## Results for crystals that contain hafnium: density and volume per atom

Calculations with PBE in VASP gave the density and volume per atom shown below for 6 crystals that contain hafnium. The mean atomic mass is not a calculated result. It follows from the chemical formula.

```
crystal           density (g/cm³)  mean atomic mass (u)  volume per atom (Å³)
KHfAs (P-6m2)                4.70                 97.50                  34.5
HfBi2I6 (Fm-3m)              6.08                150.87                  41.2
HfAl3N (Pm-3m)               6.22                 54.69                  14.6
Hf3SnS4 (Im-3m)              9.28                 97.80                  17.5
Hf3TiN4 (P-6m2)             11.85                 79.92                  11.2
Hf2H (CdI2 type)            12.82                119.33                  15.5
```

HfBi2I6 has the largest volume per atom in the table, 41.2 Å³, and Hf3TiN4 the smallest, 11.2 Å³. The mean atomic mass and the volume per atom tend to rise together. Where the mean atomic mass is higher, the volume per atom is mostly larger.

Hf2H departs from the tendency relative to KHfAs: a higher mean atomic mass (119.33 u against 97.50 u) with a smaller volume per atom (15.5 Å³ against 34.5 Å³). KHfAs and Hf3SnS4 have nearly the same mean atomic mass (97.50 u and 97.80 u) but clearly different volumes per atom (34.5 Å³ and 17.5 Å³).

With PBE, volumes usually come out slightly above measured values, which makes densities slightly too low.